### Computed mean nearest-neighbour distance and formation energy in crystals that contain tungsten

For 9 crystals that contain tungsten, we collect here the mean nearest-neighbour distance and formation energy as obtained from SevenNet-0 calculations carried out in SevenNet. The mean atomic mass is not a result of the calculations but follows directly from the chemical formula.

| crystal | structure | mean nearest-neighbour distance (Å) | mean atomic mass (u) | formation energy (eV/atom) |
|---|---|---|---|---|
| CrWN2 | P-3m1 | 2.105 | 66 | -0.4332 |
| ZrWSi2 | Pmc2_1 | 2.581 | 83 | -0.5235 |
| NbWSi2 | Pmc2_1 | 2.561 | 83 | -0.4329 |
| Hf4WC5 | R-3m | 2.276 | 96 | -0.8097 |
| HfVW2N2 | P4mm | 2.114 | 104 | -0.6990 |
| AlW2Mo3 | Pm | 2.700 | 114 | -0.0729 |
| WAs | I4_1md | 2.564 | 129 | 0.0612 |
| NiW3 | Fm-3m | 2.693 | 153 | 0.0576 |
| W7Mo | C2/m | 2.754 | 173 | -0.0178 |

The formation energy ranges from -0.8097 eV/atom for Hf4WC5 to 0.0612 eV/atom for WAs. On the whole, the mean atomic mass is higher where the formation energy is higher, although the trend is not strict. An example of an exception is provided by CrWN2 and Hf4WC5. The formation energy is higher for CrWN2 (-0.4332 eV/atom) than for Hf4WC5 (-0.8097 eV/atom), but the mean atomic mass is lower for CrWN2, at 66 u against 96 u. NbWSi2 and HfVW2N2 form one more exception. The formation energy is higher for NbWSi2 (-0.4329 eV/atom) than for HfVW2N2 (-0.6990 eV/atom), whereas the mean atomic mass of NbWSi2 is lower, with 83 u against 104 u for HfVW2N2.